Band gap and Young's modulus across crystals with the zinc-blende structure that contain selenium

The table below lists the band gap and Young's modulus of 7 crystals with the zinc-blende structure that contain selenium, all calculated with r2SCAN in VASP.

```
crystal  band gap (eV)  Young's modulus (GPa)
BeSe             3.129                  137.0
MnSe             0.823                   39.6
YSe              0.000                   25.4
ZnSe             1.873                   76.0
CdSe             1.024                   41.3
MgSe             3.338                   48.3
HgSe             0.000                   37.5
```

As a rule, though with exceptions, the band gap is larger where the Young's modulus is higher. Compare BeSe and MgSe: BeSe has a Young's modulus of 137.0 GPa and MgSe one of 48.3 GPa, so BeSe has the higher Young's modulus. Its band gap is smaller, though: 3.129 eV for BeSe, 3.338 eV for MgSe. ZnSe 1.873 eV, CdSe 1.024 eV, HgSe 0.000 eV: a step down the group each time, and each time a drop in the band gap.